# Lead interstitials, calculated defect formation energy, gap between filled and empty levels and maximum shift of a host atom

For 6 lead interstitials, the defect formation energy, gap between filled and empty levels and maximum shift of a host atom were calculated with r2SCAN in VASP 6.6.1. The values are given below.

```
crystal   crystal structure                             defect  defect formation energy (eV)  gap between filled and empty levels (eV)  max. shift of a host atom (Å)
PbTe              rock salt  Pb interstitial, cell of 33 atoms                         3.821                                       0.0                          0.355
PbS               rock salt  Pb interstitial, cell of 33 atoms                         3.496                                       0.0                          0.491
Na2MgPb            P6_3/mmc  Pb interstitial, cell of 33 atoms                         0.906                                       0.0                          0.398
MgPb3Se4               R-3m  Pb interstitial, cell of 33 atoms                         3.197                                       0.3                          0.625
Pb2SeS                 R-3m  Pb interstitial, cell of 29 atoms                         2.702                                       0.5                          1.332
PbSb2O6               P-31m  Pb interstitial, cell of 28 atoms                         2.733                                       2.0                          1.780
```

Where the maximum shift of a host atom is larger, the gap between filled and empty levels is mostly larger too.